**Values of defect formation energy and outward shift of the neighbours for a set of gallium vacancies**

Below are the defect formation energy and outward shift of the neighbours of 7 gallium vacancies. None of these numbers comes from experiment. They were all calculated in GPAW 26.7.0 at the PBE+D3(BJ) level.

\begin{tabular}{lrrrr}
\hline
crystal & crystal structure & defect & defect formation energy (eV) & mean outward shift of neighbours (Å) \\
\hline
Ga7InSe8 & P3m1 & Ga vacancy (site 4 of 7), cell of 47 atoms & 2.6 & -0.618 \\
Ga4Se3S & P3m1 & Ga vacancy (site 3 of 4), cell of 31 atoms & 2.7 & -0.614 \\
Ga3In5Se5S3 & Cm & Ga vacancy (site 1 of 3), cell of 31 atoms & 2.6 & -0.577 \\
Ga4TeSeS2 & P3m1 & Ga vacancy (site 2 of 4), cell of 31 atoms & 2.8 & 0.011 \\
Ga4SeS3 & P3m1 & Ga vacancy (site 3 of 4), cell of 31 atoms & 3.5 & 0.022 \\
Ga3InS4 & P3m1 & Ga vacancy (site 2 of 3), cell of 31 atoms & 3.5 & 0.059 \\
Ga2In2SeS3 & P3m1 & Ga vacancy (site 1 of 2), +1.5\% biaxial strain in the (0001) plane, cell of 31 atoms & 3.0 & 0.147 \\
\hline
\end{tabular}

There is a trend here. As the defect formation energy goes up, the outward shift of the neighbours tends to go up too. Expect some exceptions. The trend does not hold for every pair. Compare the Ga vacancy in Ga4SeS3 with the Ga vacancy in Ga2In2SeS3. The defect formation energy of the Ga vacancy in Ga4SeS3 is 3.5 eV, that of the Ga vacancy in Ga2In2SeS3 is 3.0 eV. But the outward shift of the neighbours of the Ga vacancy in Ga4SeS3 is smaller, at 0.022 Å against 0.147 Å.

The defects are neutral. Their energies are for atoms exchanged with the pure elements.